The table below lists the electron affinity and energy above the bulk of 16 single layers, as calculated with LDA in CP2K 2026.2.

\begin{tabular}{lrr}
\hline
crystal & electron affinity (eV) & energy above the bulk (J/m²) \\
\hline
Ge3Sb2O9 & 2.3 & 0.79 \\
Sb4Se3S3 & 4.5 & 0.48 \\
SnPbO2 & 2.5 & 0.41 \\
P & 4.6 & 0.41 \\
GeSb2Te4 & 4.4 & 0.33 \\
Ti2SeS3 & 6.0 & 0.31 \\
MnBiSbTe4 & 4.2 & 0.28 \\
InBiSe3 & 5.3 & 0.23 \\
B4PN3 & 2.8 & 0.18 \\
Ga3Te2Se & 3.8 & 0.17 \\
BAs & 4.3 & 0.16 \\
SbI3 & 4.2 & 0.15 \\
ZrNCl & 5.0 & 0.15 \\
In2PBr & 5.6 & 0.15 \\
CdCl2 & 4.3 & 0.14 \\
MnI2 & 4.5 & 0.14 \\
\hline
\end{tabular}

Across these crystals, the electron affinity varied without any evident pattern with respect to the energy above the bulk. A mean energy above the bulk of 0.41 J/m² was found for the 5 crystals that contain antimony, against 0.22 J/m² for the rest.